# Table of birefringence, mean nearest-neighbour distance, band gap and refractive index for crystals that contain iodine

In this experiment the birefringence, mean nearest-neighbour distance, band gap and refractive index of 10 crystals that contain iodine were computed with PBEsol, and the unnamed code was used for all runs. The table collects the results.

```
crystal           structure  birefringence, extraordinary less ordinary index  mean nearest-neighbour distance (Å)  band gap (eV)  long-wavelength refractive index
K3I2Cl                P-3m1                                           -0.0131                                3.337            3.8                              1.68
CsBaI3     cubic perovskite                                            0.0000                                3.583            3.5                              1.76
CsSrI3     cubic perovskite                                            0.0000                                3.427            3.6                              1.81
Rb2IBrO6                R3m                                           -0.1441                                2.007            3.2                              1.82
Ba2IClF2               P4mm                                           -0.0465                                2.868            4.3                              1.83
Na3LiI4               Pm-3m                                            0.0000                                3.149            3.7                              1.91
RbIO3                   R3m                                           -0.1546                                2.076            2.5                              1.98
AlGaI6O18                P3                                           -0.0822                                1.844            3.1                              2.12
GaI3O9                 P6_3                                           -0.0911                                1.847            3.1                              2.13
Cs2TeI6               Fm-3m                                            0.0000                                3.192            1.1                              2.44
```

No crystal here exceeds CsBaI3 in mean nearest-neighbour distance, which reaches 3.583 Å, and none falls below AlGaI6O18, which comes to 1.844 Å. In most pairs of crystals, the one with the larger mean nearest-neighbour distance also has the higher birefringence. The mean nearest-neighbour distance of RbIO3 is larger than that of AlGaI6O18, 2.076 Å compared with 1.844 Å, and still its birefringence is lower: -0.1546 for RbIO3, -0.0822 for AlGaI6O18.